## Calculated Poisson's ratio, density and elastic constant C12 of crystals of space group P4/mmm

Below are the Poisson's ratio, density and elastic constant C12 of 8 crystals of space group P4/mmm. All values were calculated with r2SCAN, using VASP.

| crystal | Poisson's ratio | density (g/cm³) | C12 (GPa) |
|---|---|---|---|
| LaPd2Sn | 0.413 | 9.11 | 86.20 |
| Cd3BN3 | 0.366 | 6.83 | 88.99 |
| TiSF2 | 0.274 | 2.79 | 15.62 |
| SnSF2 | 0.271 | 3.79 | 8.01 |
| K2PtCl4 | 0.255 | 3.39 | 6.44 |
| K2PdCl4 | 0.252 | 2.66 | 5.88 |
| K2NiCl4 | 0.247 | 2.33 | 4.09 |
| MnAl2 | 0.187 | 3.70 | -11.42 |

The highest Poisson's ratio belongs to LaPd2Sn (0.413), the lowest Poisson's ratio to MnAl2 (0.187). In most cases, a crystal whose Poisson's ratio is higher also has a higher elastic constant C12. Compare LaPd2Sn with Cd3BN3: the Poisson's ratio is 0.413 and 0.366, so LaPd2Sn has the higher Poisson's ratio. The elastic constant C12 of LaPd2Sn (86.20 GPa) is nevertheless lower than that of Cd3BN3 (88.99 GPa).